**Debye temperature, elastic constant C44 and maximum zone-centre phonon frequency without LO shift across crystals that contain molybdenum**

For 7 crystals that contain molybdenum I calculated the Debye temperature, elastic constant C44 and maximum zone-centre phonon frequency without LO shift with MACE-MPA-0, using MACE 0.3.16, and collected the results below.

| crystal | elastic Debye temperature (K) | C44 (GPa) | max. phonon at Γ, no LO shift (cm⁻¹) |
|---|---|---|---|
| NbMo7N8 (P3m1) | 631.4 | 171 | 635.91 |
| MoSiAs (P4/nmm) | 454.4 | 97 | 349.03 |
| NbWMo2 (Heusler) | 422.2 | 91 | 236.71 |
| TaNbCo8Mo2 (P3m1) | 414.1 | 77 | 326.54 |
| Ni6WMo (P-6m2) | 413.9 | 76 | 219.10 |
| HfMoCN (P-6) | 351.3 | 69 | 621.67 |
| TiTaMo2 (Heusler) | 269.5 | 24 | 219.98 |

Every crystal holds the same place whether the table is sorted by Debye temperature or by elastic constant C44. Of all the crystals here, TiTaMo2 has the lowest Debye temperature, 269.5 K, and NbMo7N8 the highest, 631.4 K. Mean Debye temperature: 489.2 K for the 3 crystals that contain niobium, 372.3 K for all others.